Films that contain aluminium: work function and density of states near the Fermi level

For 8 films that contain aluminium we computed the work function and density of states near the Fermi level with PBEsol in GPAW, and the results are collected in the table.

| crystal | crystal structure | film | work function (eV) | DOS within 0.2 eV of the Fermi level (states/eV per atom) |
|---|---|---|---|---|
| Ti2Al7Cu9(100) | – | 9 Å, Ti at the surface | 3.74 | 0.535 |
| Al2InCu2(010) | – | 9 Å, In at the surface | 4.06 | 0.366 |
| AlAg(11-20) | WC type | 7.3 Å | 4.23 | 0.307 |
| Al2Ni3Cu3Sn(110) | – | 12 Å, Sn at the surface | 4.39 | 0.490 |
| Al5Ni2(110) | – | 10 Å, Ni at the surface | 4.59 | 0.498 |
| Al3NiCuPt(110) | P4mm | 4.2 Å | 4.85 | 0.520 |
| AlPt(110) | P4/mmm | 9.0 Å | 4.87 | 0.318 |
| AlCo(110) | – | 8 Å, Al at the surface | 4.97 | 0.728 |

AlCo(110) has the highest density of states near the Fermi level in the table, at 0.728 states/eV per atom, and AlAg(11-20) has the lowest density of states near the Fermi level, at 0.307 states/eV per atom. For this set of crystals there is no obvious connection between the density of states near the Fermi level and the work function.